Below, the band gaps of 8 crystals of space group I-42m are shown. These values were obtained from PBE calculations in FLEUR. For the structures, an earlier relaxation with PBEsol was used. The mean atomic mass is fixed by the formula. It is not obtained from the calculations.

| crystal | band gap (eV) | mean atomic mass (u) |
|---|---|---|
| ZnTl2GeSe4 | 0.33 | 108 |
| ZnAg2SnS4 | 0.23 | 66 |
| Zr3TiO8 | 3.43 | 37 |
| Al3GaTe4 | 0.00 | 83 |
| NaLaPb2O6 | 0.18 | 67 |
| La4FeRu3Si4 | 0.00 | 86 |
| Hf3TiO8 | 3.42 | 59 |
| ZnBe3O4 | 4.47 | 20 |

In most cases, a higher mean atomic mass goes with a smaller band gap. Exceptions may occur. ZnTl2GeSe4 is an exception. Its mean atomic mass is higher than that of Al3GaTe4 (108 u against 83 u). Yet its band gap, 0.33 eV, is larger than that of Al3GaTe4, 0.00 eV.